# Crystals of space group P3m1 that contain silver: calculated lattice parameter a and elastic constant C13

This table collects our r2SCAN results for the lattice parameter a and elastic constant C13 of 21 crystals of space group P3m1 that contain silver. We run all calculations in the unnamed plane-wave code.

```
crystal	a (Å)	C13 (GPa)
AgPdSnSb	4.258	51
Al3CuAg	4.225	53
Al3CoAg	4.147	68
ScAgS2	3.779	56
AgGaS2	3.569	51
AlAgS2	3.517	50
Ag2AuSn	3.087	69
TiAlAg	2.862	65
Al2CuAg	2.850	75
AlCuAg2	2.849	79
GaCuAg	2.834	74
AlCuAg	2.813	73
TiCuAg	2.810	95
Ag2RhIr	2.763	105
AgRh2Ru	2.724	144
CuAgIrRu	2.714	114
AgRhRu2	2.714	113
CuAgRhIr	2.713	120
CuAgRu	2.694	104
Cu2AgRh	2.685	105
Cu2AgRu	2.665	102
```

Sorting the rows by elastic constant C13 shows that the lattice parameter a mostly drops along the way, so a higher elastic constant C13 tends to mean a smaller lattice parameter a. The tendency does not hold for AgRh2Ru and Cu2AgRu. Although AgRh2Ru has the higher elastic constant C13 of the two, 144 GPa against 102 GPa, its lattice parameter a of 2.724 Å is larger than the 2.665 Å of Cu2AgRu.